Band gap and mean nearest-neighbour distance for a set of crystals that contain magnesium

The table below lists the band gap and mean nearest-neighbour distance of 11 crystals that contain magnesium. I calculated all values with LDA in CP2K 2026.2. Calculations of this kind do not tell us whether all of these crystals can be made, and some of them exist only on paper.

| crystal | band gap (eV) | mean nearest-neighbour distance (Å) |
|---|---|---|
| Y2MgNiCu (Cmmm) | 0.00 | 2.68 |
| Mg6GaSn (P4/mmm) | 0.00 | 3.05 |
| Mg2Al2Se5 (P-3m1) | 1.10 | 2.45 |
| MgTi2O5 (Cmcm) | 2.84 | 1.87 |
| MgZn2SeS2 (I-4m2) | 1.84 | 2.36 |
| Mg2Tl3As3 (P4mm) | 0.00 | 2.88 |
| Mg5Te2Se2S (Imm2) | 1.83 | 2.59 |
| MgCd2Hg2Te3S2 (Cm) | 0.00 | 2.61 |
| MgGeO3 (P4mm) | 1.35 | 1.84 |
| Mg2Bi (P6/mmm) | 0.00 | 3.07 |
| MgSnN2 (Pna2_1) | 1.58 | 2.05 |

I split the table into the 3 crystals that contain selenium and the remaining ones. Their mean band gaps are 1.59 eV and 0.72 eV. As a rule, where the band gap is larger, the mean nearest-neighbour distance is smaller. Compare MgZn2SeS2 with MgGeO3: with band gap values of 1.84 eV and 1.35 eV, the band gap of MgZn2SeS2 is larger. Its mean nearest-neighbour distance, however, is larger, at 2.36 Å against 1.84 Å.